This table covers 14 crystals that contain bismuth. Listed are density and density of states near the Fermi level, calculated at the PBE+D3(BJ) level with Quantum ESPRESSO 7.5.

```
crystal     structure  density (g/cm³)  DOS within 0.2 eV of the Fermi level (states/eV per atom)
AuBi2        fluorite             12.0                                                       0.26
In2AuBi2         I4mm             10.9                                                       0.53
HgBiO2           P4mm             10.2                                                       1.02
HgBiO2           R-3m              9.4                                                       0.56
HgBiO2       P6_3/mmc              9.4                                                       0.57
InBi           P4/nmm              9.2                                                       0.26
BiSe        rock salt              8.5                                                       0.72
BiSe           P2_1/c              8.1                                                       0.34
CuBiSe2          Pmmn              7.8                                                       0.21
BiPTe            P3m1              7.6                                                       0.06
Bi4P3Cl3         C2/m              6.9                                                       0.29
BiSb         wurtzite              6.8                                                       0.31
BiS2         P6_3/mmc              6.4                                                       0.84
BiI       zinc blende              5.4                                                       1.21
```

Density does not follow density of states near the Fermi level in any clear way across this table. Values of density range from 5.4 g/cm³ for BiI to 12.0 g/cm³ for AuBi2.